Table of band gap on the k-point mesh, maximum atomic spin moment and formation energy: crystals of space group Cmcm

Calculations with PBE+U in VASP 6.6.1 give the band gap on the k-point mesh, maximum atomic spin moment and formation energy of the 14 crystals of space group Cmcm collected in the table. Gaps under 0.1 eV are given as zero.

```json
[
  {"crystal": "RbZrMnF7", "gap on the k-point mesh (eV)": 4.6, "max. spin moment of an atom (μB)": 4.69, "formation energy (eV/atom)": -3.622},
  {"crystal": "ZrTlCoF7", "gap on the k-point mesh (eV)": 3.2, "max. spin moment of an atom (μB)": 2.80, "formation energy (eV/atom)": -3.180},
  {"crystal": "Cs2VF5", "gap on the k-point mesh (eV)": 2.5, "max. spin moment of an atom (μB)": 1.89, "formation energy (eV/atom)": -3.133},
  {"crystal": "Mg2CrAsO6", "gap on the k-point mesh (eV)": 1.0, "max. spin moment of an atom (μB)": 2.92, "formation energy (eV/atom)": -2.282},
  {"crystal": "Na4CrPdO5", "gap on the k-point mesh (eV)": 0.9, "max. spin moment of an atom (μB)": 2.13, "formation energy (eV/atom)": -1.713},
  {"crystal": "NaCoPbO4", "gap on the k-point mesh (eV)": 0.6, "max. spin moment of an atom (μB)": 2.91, "formation energy (eV/atom)": -1.398},
  {"crystal": "BaGdCuTe3", "gap on the k-point mesh (eV)": 0.5, "max. spin moment of an atom (μB)": 6.88, "formation energy (eV/atom)": -1.462},
  {"crystal": "MnSn2O5", "gap on the k-point mesh (eV)": 0.3, "max. spin moment of an atom (μB)": 4.61, "formation energy (eV/atom)": -2.050},
  {"crystal": "Na4CoSbO5", "gap on the k-point mesh (eV)": 0.0, "max. spin moment of an atom (μB)": 2.70, "formation energy (eV/atom)": -1.542},
  {"crystal": "Ca3EuNi4Ge3", "gap on the k-point mesh (eV)": 0.0, "max. spin moment of an atom (μB)": 6.71, "formation energy (eV/atom)": -0.497},
  {"crystal": "Eu2LuRh2Si3", "gap on the k-point mesh (eV)": 0.0, "max. spin moment of an atom (μB)": 6.71, "formation energy (eV/atom)": -0.736},
  {"crystal": "VReO3F2", "gap on the k-point mesh (eV)": 0.0, "max. spin moment of an atom (μB)": 2.52, "formation energy (eV/atom)": -2.367},
  {"crystal": "Sr2Gd2Pd5P5", "gap on the k-point mesh (eV)": 0.0, "max. spin moment of an atom (μB)": 6.91, "formation energy (eV/atom)": -1.030},
  {"crystal": "Gd3Pd2Si3", "gap on the k-point mesh (eV)": 0.0, "max. spin moment of an atom (μB)": 6.97, "formation energy (eV/atom)": -0.896}
]
```

By and large, the band gap on the k-point mesh falls as the formation energy rises in this table, so that a higher formation energy usually means a smaller band gap on the k-point mesh. Not every pair fits, however. For NaCoPbO4 and VReO3F2 the formation energy is -1.398 eV/atom and -2.367 eV/atom, and the band gap on the k-point mesh is 0.6 eV and 0.0 eV, so the higher formation energy here goes with the larger band gap on the k-point mesh. Dividing the table into the 4 crystals that contain fluorine and those that do not gives mean formation energy values of -3.075 eV/atom and -1.361 eV/atom respectively. Of all the crystals listed, Ca3EuNi4Ge3 has the highest formation energy (-0.497 eV/atom) and RbZrMnF7 the lowest (-3.622 eV/atom).